# Computed volume per atom and minimum direct gap in crystals of space group Cm

This table holds 12 crystals of space group Cm. The volume per atom and minimum direct gap shown for each were calculated with PBEsol in VASP.

```
crystal       volume per atom (Å³)  minimum direct gap (eV)
Sc2Al3BN6                   10.695                     3.03
Mg2ZnCdS4                   22.208                     2.08
Ga5InAs2P4                  21.727                     0.77
Hf2GeSnO8                   13.482                     2.80
Ga7As2P3N2                  17.842                     0.43
Hf2SnPb3O9                  13.991                     2.97
ScGa2B3N6                    8.877                     2.72
AlGaIn3As3P2                24.755                     0.40
Al3GaSe6                    21.881                     1.23
CdGe2SnN4                   13.488                     0.65
Cs2Ge2I3Br3                 37.485                     0.47
Si2Ge2Sn                    23.497                     0.46
```

A larger minimum direct gap tends to come with a smaller volume per atom here, although the pattern is not strict. Among the exceptions I count Mg2ZnCdS4 and Ga7As2P3N2. Here the crystal with the larger minimum direct gap, Mg2ZnCdS4 (2.08 eV against 0.43 eV), has the larger volume per atom (22.208 Å³ against 17.842 Å³). If I take only the 3 crystals that contain phosphorus, the mean minimum direct gap is 0.53 eV. Without them it is 1.82 eV. The minimum direct gap ranges from 0.40 eV for AlGaIn3As3P2 up to 3.03 eV for Sc2Al3BN6.